## On the distance to the site's neighbours and substitution energy of point defects in crystals that contain magnesium

We calculated the distance to the site's neighbours and substitution energy of 18 point defects in crystals that contain magnesium with PBEsol, running the unnamed code, and the values are set out in the table below.

```
crystal,crystal structure,defect,mean distance to neighbours (Å),substitution energy (eV)
Mg2AlIn,P2/m,"Si-doped, cell of 32 atoms",3.080,0.257
MgW,Cmmm,"Cd-doped, −1% biaxial strain in the (010) plane, cell of 36 atoms",2.971,0.013
Mg3Pb4Se4S3,R3m,"Sb-doped, cell of 42 atoms",2.971,2.214
MgPbTeSe,R3m,"Al-doped, cell of 28 atoms",2.906,0.783
MgZn3TeS3,P3m1,"I-doped, cell of 32 atoms",2.775,0.829
MgZn2Hg2Te5,I-4m2,"Au-doped, cell of 50 atoms",2.708,2.155
Mg7ZnS8,Cmmm,"Ag-doped, cell of 48 atoms",2.617,3.775
MgCu2GeTe4,I-42m,"Pd-doped, cell of 32 atoms",2.597,0.151
Mg2Cd3Se5,I-4m2,"As-doped, cell of 50 atoms",2.573,2.230
MgGeP2,I-42d,"As-doped, cell of 32 atoms",2.505,0.160
MgO2,Pa-3,"Pb-doped, cell of 48 atoms",2.429,4.924
Mg2ZnCdO4,Pmm2,"Bi-doped, cell of 32 atoms",2.388,2.669
MgSiO3,Pnma,"Se-doped, cell of 40 atoms",2.280,8.185
Mg5Zn2O7,C2/m,"In-doped, cell of 42 atoms",2.210,2.195
MgZn4Se4S,R3m,"B-doped, cell of 30 atoms",2.022,3.522
MgZnO2,R-3m,"Al-doped, cell of 32 atoms",1.976,-1.603
MgSiN2,P3m1,"C-doped, cell of 36 atoms",1.885,2.629
MgB2,P6/mmm,"C-doped, cell of 72 atoms",1.682,0.095
```

The values of the distance to the site's neighbours spanned the range between C-doped MgB2, with 1.682 Å, and Si-doped Mg2AlIn, with 3.080 Å. The values of the distance to the site's neighbours were scattered without a clear pattern when set against the substitution energy. For Sb-doped Mg3Pb4Se4S3 and In-doped Mg5Zn2O7, the substitution energy was almost the same (2.214 eV and 2.195 eV), while the distance to the site's neighbours was not (2.971 Å and 2.210 Å).

The defects were neutral, and their energies referred to atoms exchanged with the pure elements.